### The formation energy and volume per atom of crystals that contain selenium

Listed below are 20 crystals that contain selenium together with their formation energy and volume per atom, as calculated with PBEsol using Quantum ESPRESSO.

| crystal | formation energy (eV/atom) | volume per atom (Å³) |
|---|---|---|
| Cu6SeC (P-6m2) | 0.55 | 12.35 |
| PdSe (zinc blende) | -0.06 | 22.04 |
| Hg8Te6SeS (Amm2) | -0.13 | 32.72 |
| Hg6TeSe2S3 (Cm) | -0.16 | 28.04 |
| HgSe (zinc blende) | -0.19 | 28.74 |
| Cd6Te5Se (P-3m1) | -0.28 | 26.26 |
| CdSnSe2 (P-4m2) | -0.29 | 32.28 |
| Cr2GaCuSe6 (R3) | -0.36 | 19.21 |
| InSe (Pnma) | -0.36 | 25.51 |
| Cd4Te3Se (P6_3mc) | -0.40 | 32.78 |
| FeSe2 (Pa-3) | -0.44 | 15.31 |
| InTlSe2 (R3m) | -0.48 | 26.18 |
| Cd2SeS (P4/mmm) | -0.49 | 21.10 |
| In2SeS (Pmn2_1) | -0.50 | 24.27 |
| ZnIn2Se4 (Aem2) | -0.55 | 26.37 |
| Zn3Cd2Se2S3 (R3m) | -0.66 | 22.57 |
| Zn4Se3S (P-43m) | -0.70 | 21.42 |
| NaLiTiCu2Se4 (P-42m) | -0.83 | 22.89 |
| Zn6SeSO4 (P-3m1) | -0.90 | 12.00 |
| BaBiSe2Br (I4mm) | -1.05 | 34.55 |

Here the volume per atom varies without clear regard to the formation energy. The volume per atom ranges from 12.00 Å³ for Zn6SeSO4 to 34.55 Å³ for BaBiSe2Br. A mean volume per atom of 18.15 Å³ is found for the 3 crystals that contain copper, compared with 25.42 Å³ for the rest.